Results table: maximum atomic spin moment and surface energy of films that contain manganese

Calculated with PBE in FLEUR, the maximum atomic spin moment and surface energy of 8 films that contain manganese are collected in the table below.

| crystal | crystal structure | film | max. spin moment of an atom (μB) | surface energy (J/m²) |
|---|---|---|---|---|
| MnTe(11-20) | NiAs type | 8.4 Å | 3.99 | 0.425 |
| Mn2ZnAl(110) | P4/mmm | 7.7 Å | 3.26 | 1.759 |
| Mn2As(001) | P4/nmm | 19.0 Å | 3.32 | 1.187 |
| MnZn3(0001) | P6_3/mmc | 4.3 Å | 3.46 | 0.968 |
| MnNi3(111) | Cu3Au type | 8.2 Å | 3.59 | 2.035 |
| Mn2NiAu(110) | P4/mmm | 6.3 Å | 3.83 | 1.331 |
| Mn2RuSi(110) | F-43m | 4.1 Å | 3.85 | 2.325 |
| MnCoPd2(110) | Pmmm | 8.9 Å | 4.01 | 1.457 |

Maximum atomic spin moment ranges from 3.26 μB for Mn2ZnAl(110) up to 4.01 μB for MnCoPd2(110). Sorting by maximum atomic spin moment does not bring the surface energies into any recognisable pattern. Close in maximum atomic spin moment (3.83 μB vs. 3.85 μB), Mn2NiAu(110) and Mn2RuSi(110) still differ clearly in surface energy: 1.331 J/m² against 2.325 J/m².